**Table: density and volume per atom for crystals of space group Im-3m**

For 16 crystals of space group Im-3m I calculated the density and volume per atom with EAM, using LAMMPS 22 Jul 2025, and the following table sets out the results. One column differs from the others: the mean atomic mass is given by the formula, not by the calculations.

| crystal | density (g/cm³) | mean atomic mass (u) | volume per atom (Å³) |
|---|---|---|---|
| Al4CoNi3 | 6.2 | 43 | 11.5 |
| AlFe3Co4 | 7.6 | 54 | 11.7 |
| Fe4Co3Pd | 8.9 | 63 | 11.8 |
| Fe7Pd | 8.6 | 62 | 12.0 |
| Fe5W3 | 13.3 | 104 | 13.0 |
| Fe5Mo3 | 9.0 | 71 | 13.1 |
| WMo7 | 11.3 | 107 | 15.7 |
| TiW7 | 17.3 | 167 | 16.0 |
| Ag5W3 | 13.6 | 136 | 16.7 |
| TaAg4W3 | 14.4 | 145 | 16.8 |
| Al7Pt3 | 7.7 | 77 | 16.8 |
| Ti5W3 | 9.7 | 99 | 16.8 |
| Au3W5 | 18.5 | 189 | 16.9 |
| Ta5W3 | 17.7 | 182 | 17.0 |
| Au5W3 | 18.7 | 192 | 17.1 |
| Ta7W | 17.0 | 181 | 17.7 |

As a rough rule, the higher the mean atomic mass, the larger the volume per atom, with some exceptions. Compare WMo7 and Al7Pt3. The mean atomic mass is 107 u for WMo7 and 77 u for Al7Pt3, the volume per atom 15.7 Å³ and 16.8 Å³. Here the crystal with the higher mean atomic mass has the smaller volume per atom, contrary to the trend. The 3 crystals that contain cobalt have a mean volume per atom of 11.7 Å³, the others one of 15.8 Å³. The volume per atom ranges from 11.5 Å³ for Al4CoNi3 up to 17.7 Å³ for Ta7W.